The values in the table were not taken from experiment but calculated with LDA in PySCF: they gave the band gap and effective hole mass of 11 crystals that contain tellurium. We took the crystal structures as previously relaxed with rev-vdW-DF2. We obtained the mean atomic mass from the formula of each crystal, not from the calculations.

| crystal | structure | band gap (eV) | mean atomic mass (u) | hole mass (mₑ) |
|---|---|---|---|---|
| Ge2Bi3SbTe8 | Pm | 0.41 | 136.77 | 0.1 |
| Ge2TeS | R3m | 0.51 | 76.23 | 0.2 |
| Ge3SnTeSe3 | Pm | 0.43 | 87.64 | 0.3 |
| Ge2Sn2TeS3 | Pm | 0.38 | 75.81 | 0.3 |
| W2Te3Se | P-3m1 | 0.56 | 138.24 | 0.6 |
| W2TeSe3 | P-3m1 | 0.67 | 122.03 | 0.9 |
| WTe2 | R3m | 0.86 | 146.35 | 1.1 |
| W4Te7Se | P3m1 | 0.60 | 142.29 | 1.1 |
| W4Te7S | Pm | 0.60 | 138.38 | 1.3 |
| Mo4Te7Se | P3m1 | 0.45 | 113.00 | 1.3 |
| Mo4Te7S | Cm | 0.51 | 109.09 | 2.0 |

When the crystals were compared by band gap and by mean atomic mass, a larger band gap was mostly matched by a higher mean atomic mass. For Ge2TeS compared with Ge2Bi3SbTe8, the tendency was reversed. The band gap was 0.51 eV against 0.41 eV, while the mean atomic mass was 76.23 u against 136.77 u, so Ge2TeS had the larger band gap and still the lower mean atomic mass. For the 5 entries that contain tungsten, the mean band gap came to 0.66 eV, whereas the other entries gave 0.45 eV. The largest band gap in the table belonged to WTe2, at 0.86 eV, while Ge2Sn2TeS3 had the smallest band gap, at 0.38 eV.